On the mean nearest-neighbour distance and density of crystals of three elements

The following table gathers calculated mean nearest-neighbour distance and density for 10 crystals of three elements. The calculations were performed in VASP at the PBE+rVV10L level. The mean atomic mass is not a result of the calculations but follows directly from the chemical formula.

<table>
<tr><th>crystal</th><th>mean atomic mass (u)</th><th>mean nearest-neighbour distance (Å)</th><th>density (g/cm³)</th></tr>
<tr><td>Ge2CO6 (C2)</td><td>28.1</td><td>1.5574</td><td>4.1</td></tr>
<tr><td>IrTeO (P3m1)</td><td>111.9</td><td>2.3634</td><td>10.9</td></tr>
<tr><td>SnTeSe (P-3m1)</td><td>108.4</td><td>2.8840</td><td>6.1</td></tr>
<tr><td>Sc2InN3 (I4/mmm)</td><td>41.1</td><td>2.2335</td><td>5.7</td></tr>
<tr><td>ReSeS (P-3m1)</td><td>99.1</td><td>2.4431</td><td>8.8</td></tr>
<tr><td>GaCuO2 (P4/mmm)</td><td>41.3</td><td>2.0764</td><td>6.7</td></tr>
<tr><td>Ge2Sb2Se5 (P-3m1)</td><td>87.1</td><td>2.8117</td><td>5.7</td></tr>
<tr><td>AlGa2N3 (P-3m1)</td><td>34.7</td><td>2.0858</td><td>6.2</td></tr>
<tr><td>ZrHfC2 (P4/mmm)</td><td>73.4</td><td>2.3347</td><td>9.6</td></tr>
<tr><td>Zn2NCl (P3m1)</td><td>45.1</td><td>2.0626</td><td>4.4</td></tr>
</table>

Taken as a whole, the table shows the mean atomic mass increasing with the mean nearest-neighbour distance, albeit not in every case. Compare Sc2InN3 with Zn2NCl. With 2.2335 Å against 2.0626 Å, Sc2InN3 has a larger mean nearest-neighbour distance, yet its mean atomic mass of 41.1 u is lower than the 45.1 u of Zn2NCl. A similar departure is seen for Ge2Sb2Se5 relative to IrTeO: with a mean nearest-neighbour distance of 2.8117 Å against 2.3634 Å, Ge2Sb2Se5 has the larger value, and yet its mean atomic mass is lower, 87.1 u compared with 111.9 u for IrTeO. The mean nearest-neighbour distance is largest for SnTeSe, with 2.8840 Å, and smallest for Ge2CO6, with 1.5574 Å. IrTeO and ZrHfC2 have almost the same mean nearest-neighbour distance (2.3634 Å and 2.3347 Å), but clearly different mean atomic masses: 111.9 u and 73.4 u.